## Comparing elastic constant C13, elastic constant C11 and elastic constant C33 among crystals that contain zinc

Below, 9 crystals that contain zinc are compared by their elastic constant C13, elastic constant C11 and elastic constant C33, each calculated with optPBE-vdW as implemented in VASP.

| crystal | structure | C13 (GPa) | C11 (GPa) | C33 (GPa) |
|---|---|---|---|---|
| NaZn2AlTe4 | I-42m | 29.3 | 46.97 | 42 |
| Zn2AlAgTe4 | I-42m | 34.3 | 57.59 | 57 |
| Zn2AlAuTe4 | I-42m | 36.4 | 60.94 | 60 |
| ZnAlSbSe | R3m | 26.2 | 85.28 | 98 |
| Zn3Be2Se4S | I-4m2 | 49.6 | 116.01 | 99 |
| ZnBeTe2 | P3m1 | 22.1 | 85.29 | 108 |
| ZnAlPSe | R3m | 35.3 | 124.45 | 134 |
| ZnAlSeN | R3m | 52.7 | 175.64 | 217 |
| Zn2GaPN4 | I-4 | 137.1 | 265.01 | 253 |

Among these crystals, Zn2GaPN4 has the highest elastic constant C11 at 265.01 GPa, while NaZn2AlTe4 has the lowest at 46.97 GPa. Looking down the table, the crystals with a higher elastic constant C33 mostly show a higher elastic constant C11 as well. ZnBeTe2 does not fit this tendency: its elastic constant C33 is higher than that of Zn3Be2Se4S (108 GPa against 99 GPa), yet its elastic constant C11 is lower (85.29 GPa against 116.01 GPa). Of the crystals in the table, 4 contain tellurium. Their mean elastic constant C11 is 62.70 GPa, against 153.28 GPa for the others.

These calculations cannot show whether all of the crystals here can be made, and a few of them exist only on paper so far.